The table below holds the density of states near the Fermi level and work function of 12 films that contain germanium. All values were calculated with PBE in CP2K.

```
crystal,crystal structure,film,DOS within 0.2 eV of the Fermi level (states/eV per atom),work function (eV)
Pd6SiGe2(10-10),P-62m,17.4 Å,0.265,4.374
Pt2Ge(10-10),P-62m,11.9 Å,0.322,4.937
W3Si5Ge(010),Fmm2,13.8 Å,0.475,4.501
ZrPtGe2(100),Pmn2_1,6.2 Å,0.497,4.321
ZrGe(100),Pnma,14.2 Å,0.506,2.749
PdW2Si2Ge(010),–,"8 Å, Pd at the surface",0.591,4.401
CoAuGe2(100),Pmn2_1,5.5 Å,0.597,4.527
WSiGe(010),–,"8 Å, Ge at the surface",0.622,4.347
SiGe2C(11-20),P3m1,5.4 Å,0.623,5.062
VSiGe(110),F222,4.1 Å,0.637,4.352
WGe2(110),I4/mmm,9.5 Å,0.672,4.456
AlNi2Ge(001),–,"10 Å, Ge at the surface",0.779,4.692
```

No crystal in the table exceeds the work function of SiGe2C(11-20) (5.062 eV), and none falls below that of ZrGe(100) (2.749 eV). The values of work function and density of states near the Fermi level in the table appear unrelated.